Here are 8 crystals that contain selenium together with their band gaps. These values are calculated, not measured: the method is LAK, and the program is VASP. Keep in mind that the geometries come from an earlier relaxation with LDA. The mean atomic mass needs no calculation of the electronic structure. The formula is enough to give it.

| crystal | band gap (eV) | mean atomic mass (u) |
|---|---|---|
| BeSe (zinc blende) | 3.44 | 44 |
| Pb2SeS (P-1) | 0.77 | 131 |
| Ge4Te2SeS (C2/m) | 0.00 | 82 |
| Rb4WSeO6 (P3) | 2.97 | 58 |
| CdPbTeSe (R3m) | 0.42 | 132 |
| SiSe2 (Fdd2) | 2.80 | 62 |
| Ag2Se (Cmcm) | 0.97 | 98 |
| GaInSe3 (Cm) | 1.09 | 84 |

Here the two properties run against each other: where the mean atomic mass is higher, the band gap is usually smaller. Compare Pb2SeS and Ge4Te2SeS. Pb2SeS has the higher mean atomic mass, 131 u against 82 u. But its band gap, 0.77 eV, is larger than the 0.00 eV of Ge4Te2SeS. Of all the crystals listed, BeSe has the largest band gap, 3.44 eV, while Ge4Te2SeS has the smallest, 0.00 eV.

Keep in mind that some of these crystals exist only on paper, and calculations of this kind cannot tell us whether all of them can be made.